## Films with (110) faces that contain ruthenium: density of states near the Fermi level, mean nearest-neighbour distance and surface energy

Here we compare density of states near the Fermi level, mean nearest-neighbour distance and surface energy for 12 films with (110) faces that contain ruthenium. The values come from calculations with PBEsol, run in the unnamed code.

```
crystal        crystal structure    film  DOS within 0.2 eV of the Fermi level (states/eV per atom)  mean nearest-neighbour distance (Å)  surface energy (J/m²)
ZrRu(110)              CsCl type  13.7 Å                                                       0.60                                2.738                    2.3
Ta5RuW4(110)              P4/mmm   6.8 Å                                                       1.00                                2.697                    3.2
TaNbRu2(110)              P4/mmm   8.6 Å                                                       0.95                                2.626                    2.6
TiAlRu2(110)              P4/mmm   8.5 Å                                                       0.69                                2.560                    2.7
Al2RhRu(110)              P4/mmm   8.4 Å                                                       0.64                                2.544                    2.5
Al5CoRu4(110)             P4/mmm   8.3 Å                                                       0.99                                2.522                    2.5
RuSi(110)              CsCl type   6.2 Å                                                       0.53                                2.483                    2.0
Ru2Mo(110)                  C2/m   5.2 Å                                                       1.28                                2.479                    3.4
Al3NiRu(110)                I4mm   6.5 Å                                                       0.46                                2.474                    1.8
Al2CoRu(110)              P4/mmm   4.1 Å                                                       1.46                                2.427                    2.6
CoRuSi4(110)                C2/m   3.6 Å                                                       0.67                                2.302                    2.0
RuO2(110)                   Pa-3   6.8 Å                                                       0.60                                1.886                    1.9
```

Of all the crystals here, Ru2Mo(110) has the highest surface energy. Its value is 3.4 J/m². The lowest surface energy is that of Al3NiRu(110), 1.8 J/m². In most cases, the surface energy is higher when the density of states near the Fermi level is higher. This is a tendency, not a law.

Not every crystal fits. Al5CoRu4(110) has a higher density of states near the Fermi level than TiAlRu2(110) (0.99 states/eV per atom against 0.69 states/eV per atom), but a lower surface energy (2.5 J/m² against 2.7 J/m²). This is not the only exception. Al2CoRu(110) has a higher density of states near the Fermi level than Ta5RuW4(110), at 1.46 states/eV per atom against 1.00 states/eV per atom. But the surface energy of Al2CoRu(110) is lower than that of Ta5RuW4(110): 2.6 J/m² compared with 3.2 J/m². By density of states near the Fermi level, Ta5RuW4(110) and Al5CoRu4(110) are almost equal (1.00 states/eV per atom and 0.99 states/eV per atom). By surface energy, they are not: 3.2 J/m² against 2.5 J/m².